# Calculated density of states near the Fermi level and work function for films with (11-20) faces

This table collects calculated density of states near the Fermi level and work function for 11 films with (11-20) faces. The calculations used PW91 and were carried out in VASP. Geometries come from a prior relaxation with PBEsol.

| crystal | crystal structure | film | DOS within 0.2 eV of the Fermi level (states/eV per atom) | work function (eV) |
|---|---|---|---|---|
| Li4InAg2Bi(11-20) | R3m | 11.6 Å | 0.3 | 3.79 |
| SrSi2(11-20) | R-3m | 9.7 Å | 0.5 | 3.23 |
| Nb2CN(11-20) | P3m1 | 6.5 Å | 0.5 | 3.79 |
| NbN(11-20) | WC type | 7.3 Å | 0.5 | 4.10 |
| ZrNbN2(11-20) | P-6m2 | 9.1 Å | 0.6 | 3.81 |
| TaNbC2(11-20) | P-6m2 | 9.1 Å | 0.6 | 3.95 |
| TaPbSe2(11-20) | P-6m2 | 5.1 Å | 0.6 | 4.46 |
| TaGe2Sb(11-20) | R3m | 5.5 Å | 0.6 | 4.38 |
| WP(11-20) | WC type | 9.6 Å | 0.7 | 4.76 |
| MoP(11-20) | WC type | 11.2 Å | 0.7 | 4.60 |
| RhRu(11-20) | R-3m | 4.0 Å | 1.5 | 4.50 |

The largest and smallest values of work function are found for WP(11-20) (4.76 eV) and SrSi2(11-20) (3.23 eV) respectively. The density of states near the Fermi level mostly increases along with the work function, with some exceptions.

NbN(11-20) is an exception to this: its work function is larger than that of ZrNbN2(11-20) (4.10 eV against 3.81 eV), yet its density of states near the Fermi level is lower (0.5 states/eV per atom against 0.6 states/eV per atom). For TaPbSe2(11-20) and RhRu(11-20), the work function hardly differs (4.46 eV against 4.50 eV), whereas the density of states near the Fermi level differs markedly (0.6 states/eV per atom against 1.5 states/eV per atom).